The table below lists volume per atom and density for 7 crystals that contain gold, calculated with PET-MAD-S 1.6 in UPET.

| crystal | structure | volume per atom (Å³) | density (g/cm³) |
|---|---|---|---|
| InCu2Au | P-3m1 | 16.146 | 11.28 |
| AgAu4 | C2/m | 17.736 | 16.77 |
| LaAlAu3Si | P2/m | 19.593 | 11.09 |
| InNiAu2Sn | P3m1 | 19.770 | 11.53 |
| NaAu3S2 | C2/m | 23.467 | 8.00 |
| TlAuSe2 | I-4m2 | 25.567 | 9.08 |
| Rb6CuAuO2 | P-6m2 | 34.415 | 3.89 |

Values of density range from 3.89 g/cm³ for Rb6CuAuO2 to 16.77 g/cm³ for AgAu4. In most pairs of crystals, the one with the higher density has the smaller volume per atom. An exception: AgAu4 has a density of 16.77 g/cm³ against 11.28 g/cm³ for InCu2Au, so the higher value, but a volume per atom of 17.736 Å³ against 16.146 Å³, which is larger. AgAu4 has the larger volume per atom, yet it is denser than InCu2Au. The reason is the mean atomic mass: 179.15 u for AgAu4 against 109.72 u for InCu2Au.